# Results for crystals that contain germanium: formation energy and mean nearest-neighbour distance

The table lists the formation energy and mean nearest-neighbour distance of 11 crystals that contain germanium, all calculated with PBEsol in ABINIT 10.8.3.

| crystal | formation energy (eV/atom) | mean nearest-neighbour distance (Å) |
|---|---|---|
| Ge3N4 (P6_3/m) | -0.200 | 1.84 |
| ScNbSiGeO8 (I-4m2) | -2.669 | 1.75 |
| GeO2 (I4_1/amd) | -1.669 | 1.87 |
| Na2GeTeO6 (R3) | -1.559 | 2.00 |
| Hf2SiGeO8 (I-4) | -2.956 | 1.78 |
| Zr2SiGeO8 (Pm) | -2.742 | 1.90 |
| LiGaGe (half-Heusler) | -0.291 | 2.57 |
| MgGeN2 (R-3m) | -0.512 | 2.08 |
| ScNbGe2O8 (I-4m2) | -2.367 | 1.80 |
| GeBi2Te2Se2 (R-3m) | -0.043 | 2.90 |
| ZnAg2GeTe4 (I-4) | -0.120 | 2.65 |

As the formation energy grows, the mean nearest-neighbour distance tends to grow with it, though not in every case. Ge3N4 and Na2GeTeO6 go against this tendency. Ge3N4 has the higher formation energy (-0.200 eV/atom against -1.559 eV/atom), yet its mean nearest-neighbour distance, 1.84 Å, is smaller than that of Na2GeTeO6, 2.00 Å. No crystal in the table exceeds the mean nearest-neighbour distance of GeBi2Te2Se2, and none falls below that of ScNbSiGeO8.

A calculation of this kind does not establish that a crystal can be made. Several of the crystals listed exist only on paper.